For 10 crystals that contain strontium, the Poisson's ratio, density and elastic constant C11 were calculated with MACE-MPA-0. The program used was MACE. The table below shows the results.

```
crystal                    Poisson's ratio  density (g/cm³)  C11 (GPa)
K3Sr (Cu3Au type)                   0.3129              1.2        5.6
SrGa3 (Cu3Au type)                  0.2275              5.2       58.5
SrLi2MgAsPO8 (P3)                   0.2746              3.7      151.6
KSrNbSbO6 (F-43m)                   0.2393              5.1      225.5
Sr3HfSnO7 (I4mm)                    0.2606              6.3      255.3
BaSrZrGeO6 (F-43m)                  0.2482              6.1      271.1
SrGeO3 (cubic perovskite)           0.2053              6.0      280.7
Sr3HfSn2O9 (P4/mmm)                 0.2464              6.5      291.6
BaSrHfRuO6 (F-43m)                  0.2928              7.3      296.6
SrCaHf2O6 (Fm-3m)                   0.2628              6.9      341.5
```

BaSrHfRuO6 has the highest density, 7.3 g/cm³. K3Sr has the lowest, 1.2 g/cm³. The table shows a tendency for the density to increase with the elastic constant C11. Some crystals do not fit this tendency. SrGeO3 and Sr3HfSnO7 do not follow this tendency. SrGeO3 has the higher elastic constant C11 (280.7 GPa against 255.3 GPa), but its density is lower (6.0 g/cm³ against 6.3 g/cm³). The mean density is 6.8 g/cm³ for the 4 crystals that contain hafnium and 4.5 g/cm³ for the crystals that do not. Keep in mind that a calculated crystal is not necessarily one that can be made. Some of the crystals here exist only on paper.